### Density and volume per atom of crystals of space group F-43m: calculated values

Listed below are 15 crystals of space group F-43m with their density and volume per atom, calculated in VASP 6.6.1 at the PBE level. The mean atomic mass follows from the chemical formula and is not a result of the calculations.

\begin{tabular}{lrrr}
\hline
crystal & density (g/cm³) & volume per atom (Å³) & mean atomic mass (u) \\
\hline
KZnWO4 & 3.5 & 23.8 & 50.33 \\
Na4TmSb & 3.6 & 29.1 & 63.77 \\
Si4C3 & 2.4 & 14.7 & 21.20 \\
RhRu4Te & 10.9 & 16.1 & 105.80 \\
BaHgI4 & 5.3 & 43.8 & 140.92 \\
HfTi4Si & 6.3 & 17.4 & 66.34 \\
AlH5 & 1.8 & 5.0 & 5.34 \\
TaPbO4 & 10.7 & 11.7 & 75.36 \\
BC5 & 2.3 & 8.5 & 11.81 \\
TaSiH4 & 6.5 & 9.1 & 35.51 \\
KPrI4 & 4.5 & 42.8 & 114.60 \\
Sr4HfO & 3.8 & 39.5 & 90.83 \\
TiPt5 & 17.1 & 16.6 & 170.54 \\
SiSn5 & 6.2 & 27.9 & 103.61 \\
ScAl4As & 2.0 & 31.0 & 37.97 \\
\hline
\end{tabular}

Crystals with a higher density tend to have a higher mean atomic mass. The tendency does not hold for TaSiH4 compared with Sr4HfO. Although the density of TaSiH4 is higher, at 6.5 g/cm³ against 3.8 g/cm³, its mean atomic mass of 35.51 u is lower than the 90.83 u of Sr4HfO. Density equals mean atomic mass over volume per atom. For Sr4HfO the volume per atom is 39.5 Å³, for TaSiH4 it is 9.1 Å³. The extra room taken by the atoms of Sr4HfO makes it less dense than TaSiH4 despite their greater mass. The density is highest for TiPt5, at 17.1 g/cm³, and lowest for AlH5, at 1.8 g/cm³.